Calculated values: maximum gap near the Fermi level, change in volume per atom and maximum atomic spin moment of point defects in crystals that contain nitrogen

Listed here are the maximum gap near the Fermi level, change in volume per atom and maximum atomic spin moment of 10 point defects in crystals that contain nitrogen. Each value was computed with PBE in the unnamed code.

| crystal | crystal structure | defect | max. gap near the Fermi level (eV) | change in volume (%) | max. spin moment of an atom (μB) |
|---|---|---|---|---|---|
| YSc2Al2InN6 | P1 | 5.56% C | 1.78 | 0.498 | 0.352 |
| Si3Ge3N8 | P-6 | 6.25% C | 1.32 | 1.531 | 0.384 |
| Li2PNO6 | R32 | 25% Pt | 0.48 | 4.505 | 0.808 |
| Sc3AlGa2N6 | Cm | C-doped, cell of 36 atoms | 1.56 | −1.003 | 0.302 |
| Al3BN4 | Cmc2_1 | Zn-doped, cell of 48 atoms | 3.48 | 0.511 | 0.097 |
| TaAlN2O | Cc | Ti-doped, cell of 30 atoms | 2.79 | −0.415 | 0.445 |
| NaGe2N3 | Cmc2_1 | Si-doped, cell of 36 atoms | 0.84 | 4.097 | 0.218 |
| InAlN2 | Cm | C-doped, cell of 36 atoms | 0.39 | 0.978 | 0.351 |
| MgSiN2 | P3m1 | C-doped, cell of 36 atoms | 0.39 | 0.732 | 0.316 |
| Sc4AlInN6 | C2/m | Cd-doped, cell of 24 atoms | 1.11 | 1.395 | 0.161 |

Sorting these crystals by maximum atomic spin moment gives no clear order in maximum gap near the Fermi level. The maximum atomic spin moment of YSc2Al2InN6 with 5.56% C (0.352 μB) is close to that of C-doped InAlN2 (0.351 μB). The maximum gap near the Fermi level, though, is 1.78 eV for YSc2Al2InN6 with 5.56% C and 0.39 eV for C-doped InAlN2.